# Results for films that contain phosphorus: band gap, ionisation energy and electron affinity

We computed band gap, ionisation energy and electron affinity with PBEsol+D3 in GPAW for 13 films that contain phosphorus, and the table gives the results. The structures used here had already been relaxed with PBEsol.

```
crystal             crystal structure                    film  band gap (eV)  ionisation energy (eV)  electron affinity (eV)
Ga2InP3(11-20)                   P3m1                   3.9 Å          1.802                     5.6                     3.8
BP(110)                   zinc blende                   9.6 Å          0.388                     5.6                     5.2
Al4As3P(10-10)                      –  14 Å, P at the surface          1.508                     5.5                     4.0
AlGaPN(11-20)                    P3m1                   5.3 Å          1.025                     5.4                     4.4
ZnSnP2(110)                     I-42d                   4.0 Å          1.113                     5.4                     4.3
Ga5As3P2(010)                      Cm                   3.9 Å          1.639                     5.4                     3.7
Al2PN(11-20)                     P3m1                   6.9 Å          1.481                     5.3                     3.8
Cd2PI(11-20)                     P3m1                   8.7 Å          1.337                     5.3                     4.0
AlGaAsP(010)                   Pmc2_1                   6.8 Å          1.147                     5.2                     4.0
Al3Sb2P(100)                     Imm2                  10.5 Å          0.600                     5.1                     4.5
Ga3SbAsP(11-20)                  P3m1                   8.1 Å          0.874                     4.8                     3.9
AlGa2In3As3P3(010)                 Cm                  18.3 Å          0.787                     4.8                     4.0
Al2BAs2P(010)                       –  11 Å, P at the surface          0.579                     4.7                     4.1
```

Of all entries, BP(110) has the largest electron affinity, at 5.2 eV, and Ga5As3P2(010) the smallest, at 3.7 eV. If you compare crystals two at a time, the one with the larger electron affinity mostly has the smaller band gap. The tendency does not hold for ZnSnP2(110) compared with AlGa2In3As3P3(010). Although the electron affinity of ZnSnP2(110) is larger, at 4.3 eV against 4.0 eV, its band gap of 1.113 eV is larger than the 0.787 eV of AlGa2In3As3P3(010). The same thing happens with Al4As3P(10-10) and Ga3SbAsP(11-20). Here Al4As3P(10-10) has the larger electron affinity, 4.0 eV against 3.9 eV, yet its band gap is larger: 1.508 eV for Al4As3P(10-10) and 0.874 eV for Ga3SbAsP(11-20).